Below are the change in volume per atom and distance to the site's neighbours of 10 point defects in crystals that contain selenium. All values were calculated with LDA, using CP2K 2026.2.

```
crystal	crystal structure	defect	change in volume (%)	mean distance to neighbours (Å)
InSbTe2Se	R3m	14.3% Mg	-1.567	2.879
ZnSe	wurtzite	5.56% Al, +2% biaxial strain in the (0001) plane	-0.122	2.455
Mo4Te6SeS	Pm	16.7% Sb	-2.427	2.715
ZrTiSe2S2	P3m1	25% As, −3% biaxial strain in the (0001) plane	-1.201	2.752
Mo4Te2SeS5	P3m1	25% Bi	7.957	2.700
Pb2SeS	R-3m	Bi-doped, cell of 28 atoms	0.164	2.899
BiSb3Te4Se2	R3m	11.1% Sn	-0.278	3.052
ZrSnSe3S	P3m1	8.33% Sb, +2.4% biaxial strain in the (0001) plane	-1.510	2.974
GeSnSe2	Pmc2_1	25% Sb, −0.5% biaxial strain in the (001) plane	0.111	2.869
Bi2Se3	R-3m	I-doped, cell of 35 atoms	2.658	3.159
```

Between the distance to the site's neighbours and the change in volume per atom there is no clear relation in this data. Mo4Te6SeS with 16.7% Sb and Mo4Te2SeS5 with 25% Bi have nearly the same distance to the site's neighbours (2.715 Å and 2.700 Å) but clearly different values of change in volume per atom (−2.427 % and 7.957 %).